# Table of maximum zone-centre phonon frequency without LO shift and longitudinal speed of sound for crystals that contain arsenic

The table lists maximum zone-centre phonon frequency without LO shift and longitudinal speed of sound for 11 crystals that contain arsenic, calculated with PBE+D3 in CP2K.

| crystal | max. phonon at Γ, no LO shift (cm⁻¹) | longitudinal speed of sound (km/s) |
|---|---|---|
| Al3As2P (P3m1) | 428.0 | 6.37 |
| Al2AsP (R3m) | 419.6 | 6.70 |
| Al4Sb2AsP (Pm) | 404.5 | 5.47 |
| Al4SbAs3 (Amm2) | 373.6 | 5.49 |
| AlTlAsP (P3m1) | 364.9 | 4.19 |
| Al3Sb2As (I-4m2) | 352.4 | 5.02 |
| Al3InSb2As2 (Pmm2) | 347.9 | 4.71 |
| Ga3In2As4P (R3m) | 346.0 | 4.55 |
| AlIn3SbAs3 (P3m1) | 298.2 | 4.04 |
| Ca4SbAs (I4mm) | 237.2 | 4.75 |
| InAs (zinc blende) | 205.4 | 3.96 |

Crystals with a higher maximum zone-centre phonon frequency without LO shift tend to have a higher longitudinal speed of sound. Against the trend, AlTlAsP, although its maximum zone-centre phonon frequency without LO shift (364.9 cm⁻¹) is higher than that of Ca4SbAs (237.2 cm⁻¹), has a longitudinal speed of sound of 4.19 km/s, which is lower than the 4.75 km/s of Ca4SbAs.